The table listed the minimum direct gap and density of 13 crystals of three elements, calculated with r2SCAN+rVV10 in the unnamed code.

\begin{tabular}{lrrr}
\hline
crystal & structure & minimum direct gap (eV) & density (g/cm³) \\
\hline
TaInO4 & P2/c & 4.5 & 8.3 \\
TaSbC2 & R3m & 1.8 & 7.2 \\
TaCu3Te4 & P-43m & 1.7 & 7.1 \\
Cu2SiS3 & Cmc2\_1 & 1.7 & 4.0 \\
ZrZnO3 & R-3 & 4.5 & 5.9 \\
ZrSeS & C2/m & 1.0 & 4.6 \\
ZrHf3S8 & P-3m1 & 1.8 & 5.4 \\
Y2GeI2 & R-3m & 0.8 & 5.2 \\
NbAlO4 & C2/m & 4.3 & 4.4 \\
NbI2O & C2 & 1.1 & 5.6 \\
Ge3I5Br & P3m1 & 2.0 & 5.0 \\
HfSi6C7 & R3m & 1.6 & 4.6 \\
InCuO2 & R-3m & 1.2 & 6.5 \\
\hline
\end{tabular}

Of the crystals listed, TaInO4 had the highest density, 8.3 g/cm³, and Cu2SiS3 had the lowest density, 4.0 g/cm³. No clear relation between the minimum direct gap and the density appeared in this table.